# Calculated formation energy and density for crystals that contain nitrogen

Table lists 16 crystals that contain nitrogen with formation energy and density, calculated with LDA in VASP 6.6.1.

| crystal | structure | formation energy (eV/atom) | density (g/cm³) |
|---|---|---|---|
| YSc5N6 | P-3m1 | -2.254 | 4.824 |
| Hf5SiN8 | I-4 | -1.719 | 9.934 |
| Zr3V2CN4 | R-3m | -1.623 | 7.107 |
| HfTaNb2N4 | P2/m | -1.606 | 11.844 |
| Sc2Al3GaN6 | P3m1 | -1.582 | 4.854 |
| BN | Fmm2 | -1.538 | 2.351 |
| YAl3N4 | Pm-3m | -1.295 | 4.641 |
| Zr2Nb4C3N3 | P3m1 | -1.136 | 7.853 |
| HfTaCN | P3m1 | -0.963 | 14.118 |
| ScGaInN3 | P2_1 | -0.962 | 5.684 |
| Al4Ga4P3N5 | I-42m | -0.779 | 4.210 |
| Ga7InN8 | P3m1 | -0.699 | 6.417 |
| W2MoN3 | R32 | -0.607 | 14.125 |
| Al3B3As2N4 | Cm | -0.518 | 3.244 |
| TaRu2N3 | P-6m2 | -0.124 | 11.658 |
| ZnSnN2 | Ima2 | 0.218 | 5.374 |

The table gives no clear link between density and formation energy. Of all entries, ZnSnN2 has the highest formation energy and YSc5N6 the lowest (0.218 eV/atom and -2.254 eV/atom).

LDA usually gives volumes slightly smaller than measured, and so densities slightly too high.